Bulk modulus, mean nearest-neighbour distance and formation energy for a set of crystals of two elements

The bulk modulus, mean nearest-neighbour distance and formation energy in the following table were computed in GPAW 26.7.0 with WC, for 12 crystals of two elements.

```
crystal               bulk modulus (GPa)  mean nearest-neighbour distance (Å)  formation energy (eV/atom)
Mg2Pb (antifluorite)               39.74                               2.9553                     -0.1206
Mg2Ge (antifluorite)               52.73                               2.7599                     -0.2931
Mg2Si (antifluorite)               56.02                               2.7414                     -0.1715
InAs (zinc blende)                 57.03                               2.6332                     -0.2047
SiSn (zinc blende)                 62.05                               2.5958                      0.1376
AlAs (wurtzite)                    72.63                               2.4582                     -0.4504
GaP (wurtzite)                     87.08                               2.3714                     -0.3785
WS3 (ReO3 type)                   102.86                               2.3229                     -0.0502
BP (zinc blende)                  169.92                               1.9590                     -0.4463
BP (wurtzite)                     170.30                               1.9538                     -0.4359
WO3 (ReO3 type)                   244.74                               1.9013                     -2.1741
Be2C (antifluorite)               203.76                               1.8771                     -0.2588
```

As a rule, a larger mean nearest-neighbour distance goes with a lower bulk modulus in this table, with some exceptions. WO3 and Be2C go against this. The mean nearest-neighbour distance of WO3 is larger (1.9013 Å against 1.8771 Å), but its bulk modulus is higher than that of Be2C (244.74 GPa against 203.76 GPa).